**Reading a table of Fermi velocity and net spin moment per atom for crystals of the CdI2 type**

Here we look at 6 crystals of the CdI2 type. For each one, the Fermi velocity and net spin moment per atom were computed with PBEsol, using FLEUR, and the results are collected in the table. Before these calculations, the crystal structures had been relaxed with a different method, PBE.

```
crystal  mean Fermi velocity (×10⁵ m/s)  net moment per atom (μB)
Fe2Pt                               2.9                       2.0
Mg2Co                               3.2                       0.4
Co2Rh                               3.1                       1.3
Ni2Pt                               2.8                       0.5
Al2Co                               4.5                       0.2
MnFe2                               2.7                       1.7
```

There is a tendency here, though not a strict law. A larger net spin moment per atom generally goes with a lower Fermi velocity. Not every pair follows this rule. Fe2Pt has a larger net spin moment per atom than Ni2Pt (2.0 μB against 0.5 μB), yet its Fermi velocity is higher: 2.9 ×10⁵ m/s against 2.8 ×10⁵ m/s. For net spin moment per atom, the table runs from 0.2 μB for Al2Co up to 2.0 μB for Fe2Pt. If we take only the crystals that contain cobalt, there are 3 of them, and their mean net spin moment per atom is 0.6 μB. The remaining ones come to 1.4 μB.